### Density and mean nearest-neighbour distance of crystals of three elements

Below you'll find density and mean nearest-neighbour distance for 9 crystals of three elements. These are calculated values. I used VASP with LDA. The mean atomic mass follows from the formula alone. The calculations don't give it.

| crystal | structure | density (g/cm³) | mean nearest-neighbour distance (Å) | mean atomic mass (u) |
|---|---|---|---|---|
| Pb4Te3S | Pm-3m | 8.365 | 3.1367 | 155.46 |
| Hg2GeSe4 | I-42m | 7.035 | 2.4465 | 112.81 |
| NbRuMo2 | F-43m | 10.596 | 2.6980 | 96.47 |
| CsPb2Cl5 | I4/mcm | 5.462 | 2.8771 | 90.57 |
| NiIrSi2 | Pmn2_1 | 9.812 | 2.3347 | 76.77 |
| MnCoAs | P4/nmm | 8.679 | 2.3229 | 62.93 |
| TiBrN | Pmmn | 4.529 | 2.1769 | 47.26 |
| CoNiO2 | Pmmm | 7.309 | 2.0400 | 37.41 |
| Si3GeO8 | Immm | 4.878 | 1.7727 | 23.74 |

Crystals with a higher mean atomic mass mostly have a larger mean nearest-neighbour distance as well. It's a tendency, not a rule. Compare Hg2GeSe4 with CsPb2Cl5. Hg2GeSe4 has a higher mean atomic mass (112.81 u against 90.57 u). Its mean nearest-neighbour distance, though, is smaller: 2.4465 Å against 2.8771 Å.